# Young's modulus, bulk modulus and formation energy for a set of crystals of space group C2/m

Values of Young's modulus, bulk modulus and formation energy were computed with MACE-MPA-0 in MACE for 16 crystals of space group C2/m. They are listed below. The mean atomic mass given in the table is obtained from the formula, not from the calculations.

```
crystal     mean atomic mass (u)  Young's modulus (GPa)  bulk modulus (GPa)  formation energy (eV/atom)
Y2O3                        45.2                 162.59                 144                     -3.6637
Zr4ZnPt                    104.2                 134.34                 131                     -0.4596
LaTaSn2O6                   65.3                 102.79                  86                     -2.4642
Hf4Al6AgAu                  98.4                 206.47                 146                     -0.4484
Ni4Pt                       86.0                 232.90                 216                     -0.0283
GaIn2Cu3O6                  48.8                 110.79                 122                     -1.3205
FeCo3                       58.2                 152.59                 159                      0.0255
TiNbN2                      42.2                 340.53                 282                     -1.3906
Ta2NbAlCo8                  79.4                 228.78                 231                     -0.2485
Al3CoNiPt                   65.6                 140.46                 182                     -0.7152
Zr2HfWS8                    66.8                  61.10                  41                     -1.2541
Ti2VCrC4                    30.8                 468.60                 289                     -0.5929
Cd4Te2SeS                  102.0                  50.59                  47                     -0.3789
NiCu6                       62.9                 137.51                 138                      0.0028
Co3Pd2Si10                  44.7                 137.11                 173                     -0.3684
FeNiRu2                     79.2                 282.41                 215                      0.1425
```

The bulk modulus is highest for Ti2VCrC4 (289 GPa) and lowest for Zr2HfWS8 (41 GPa). There is a tendency for the Young's modulus to be higher in crystals whose bulk modulus is higher. The trend is broken by Al3CoNiPt and Hf4Al6AgAu. With 182 GPa, Al3CoNiPt has a higher bulk modulus than Hf4Al6AgAu with 146 GPa, but the Young's modulus of Al3CoNiPt (140.46 GPa) is lower than that of Hf4Al6AgAu (206.47 GPa). Co3Pd2Si10 and Y2O3 form another exception. Although Co3Pd2Si10 has a higher bulk modulus than Y2O3 (173 GPa and 144 GPa), the Young's modulus of Co3Pd2Si10 (137.11 GPa) is lower than that of Y2O3 (162.59 GPa).